Here you will find 8 gallium-doped crystals that contain silicon, each with its distance to the site's neighbours and density of states near the Fermi level. None of these values are measured. They come from PBEsol calculations run in the unnamed plane-wave code.

| crystal | crystal structure | defect | mean distance to neighbours (Å) | DOS within 0.4 eV of the Fermi level (states/eV per atom) |
|---|---|---|---|---|
| Fe5SiB2 | I4/mcm | Ga-doped, cell of 32 atoms | 2.41 | 0.90 |
| Y5Si3 | P6_3/mcm | Ga-doped, cell of 32 atoms | 3.18 | 0.70 |
| Hf3Si2 | P4/mbm | Ga-doped, cell of 30 atoms | 2.74 | 0.66 |
| Mo5Si3 | I4/mcm | Ga-doped, cell of 32 atoms | 2.59 | 0.63 |
| HfNi2Si2 | I4/mmm | Ga-doped, cell of 25 atoms | 2.32 | 0.56 |
| ThCoSi3 | I4mm | Ga-doped, cell of 25 atoms | 2.34 | 0.40 |
| WSiC2 | R3m | Ga-doped, cell of 28 atoms | 2.04 | 0.37 |
| Zr2TaSiC4 | P3m1 | Ga-doped, cell of 32 atoms | 2.16 | 0.29 |

The highest density of states near the Fermi level here is that of Ga-doped Fe5SiB2, 0.90 states/eV per atom, and the lowest is that of Ga-doped Zr2TaSiC4, 0.29 states/eV per atom. As a rule, the distance to the site's neighbours is larger where the density of states near the Fermi level is higher. This is a tendency, not a strict law. Ga-doped Fe5SiB2 and Ga-doped Hf3Si2 go against this tendency. Ga-doped Fe5SiB2 has the higher density of states near the Fermi level of the two (0.90 states/eV per atom against 0.66 states/eV per atom), yet its distance to the site's neighbours (2.41 Å) is smaller than that of Ga-doped Hf3Si2 (2.74 Å).